The table lists the lattice parameter b, band gap and volume per atom of 7 crystals of space group Fddd, calculated with r2SCAN+rVV10 in the unnamed plane-wave code.

```
crystal  b (Å)  band gap (eV)  volume per atom (Å³)
LaHO      9.51            2.6                  17.3
In2Co     9.43            0.0                  17.8
YHO       8.70            2.6                  14.0
InOF      8.37            2.2                  12.5
AuHO      8.03            0.0                  11.0
ScHO      7.97            2.1                  11.1
InHO      7.69            2.6                  11.8
```

The largest lattice parameter b in the table belongs to LaHO (9.51 Å), the smallest to InHO (7.69 Å). The volume per atom and the lattice parameter b broadly increase together across the table.

InHO and AuHO depart from this. InHO has the larger volume per atom (11.8 Å³ against 11.0 Å³), yet its lattice parameter b is smaller (7.69 Å against 8.03 Å). The series ScHO 7.97 Å, YHO 8.70 Å, LaHO 9.51 Å shows a steady rise in lattice parameter b down the group.